Band gaps across a set of crystals of four elements

The table lists 11 crystals of four elements together with their band gaps, as calculated with LDA in FLEUR. All geometries come from an earlier relaxation with r2SCAN. The mean atomic mass in the table follows from the formula alone, so no calculation was needed for it.

| crystal | mean atomic mass (u) | band gap (eV) |
|---|---|---|
| Cs2AgBiF6 (Fm-3m) | 69.67 | 2.46 |
| Sr2HfTiO6 (P4/mmm) | 49.76 | 2.37 |
| SrZrAl2O6 (P4/mmm) | 32.88 | 1.70 |
| YAlInN3 (Imm2) | 45.45 | 1.32 |
| LiYRhSb (F-43m) | 80.13 | 0.76 |
| Cs2AgSbI6 (Fm-3m) | 125.69 | 0.28 |
| Y2Sc3AlN6 (Cm) | 35.31 | 0.22 |
| Sc5ZrVTe2 (Amm2) | 69.13 | 0.00 |
| Al6Co3PtRu2 (P4/mmm) | 61.33 | 0.00 |
| ZrNb2WN4 (P3m1) | 64.61 | 0.00 |
| VWSi2Ge2 (P4/mmm) | 72.70 | 0.00 |

Put side by side, the band gap and mean atomic mass values show no clear pattern.